# Table of change in volume per atom, distance to the site's neighbours and maximum atomic spin moment for point defects in crystals that contain magnesium

In the table, 12 point defects in crystals that contain magnesium are listed together with their change in volume per atom, distance to the site's neighbours and maximum atomic spin moment, obtained from PBEsol calculations performed in Quantum ESPRESSO 7.5.

| crystal | crystal structure | defect | change in volume (%) | mean distance to neighbours (Å) | max. spin moment of an atom (μB) |
|---|---|---|---|---|---|
| Ba2MgB2O6 | R-3m | 25% Si | 2.3 | 1.62 | 0.1 |
| Ba3MgNb2O9 | P-3m1 | 16.7% Ti | -0.5 | 2.00 | 0.1 |
| Cs2MgZnF6 | Fm-3m | Sb-doped, cell of 40 atoms | 5.4 | 2.35 | 0.2 |
| Mg3ZnCd2Se6 | Cm | 5.56% P | -0.5 | 2.50 | 0.3 |
| MgZn4O5 | Cm | 6.67% N | -0.1 | 1.93 | 0.3 |
| MgZnGeO4 | Imma | N-doped, cell of 28 atoms | 0.3 | 1.97 | 0.4 |
| MgTiO3 | R-3 | 16.7% P | 19.5 | 2.55 | 0.4 |
| MgGeO3 | Cm | 16.7% Cu | -0.5 | 2.13 | 0.6 |
| MgZnO2 | P4/mmm | Cu-doped, −1.5% biaxial strain in the (001) plane, cell of 32 atoms | 0.6 | 2.12 | 0.6 |
| MgF2 | P3_121 | 5.56% O | 1.1 | 1.96 | 0.8 |
| MgZn3O4 | I-42m | Ni-doped, cell of 32 atoms | -0.2 | 1.95 | 1.5 |
| MgMnO3 | R-3 | Zn-doped, cell of 40 atoms | 0.1 | 2.12 | 2.4 |

When the change in volume per atom is compared with the maximum atomic spin moment across the table, no systematic trend emerges.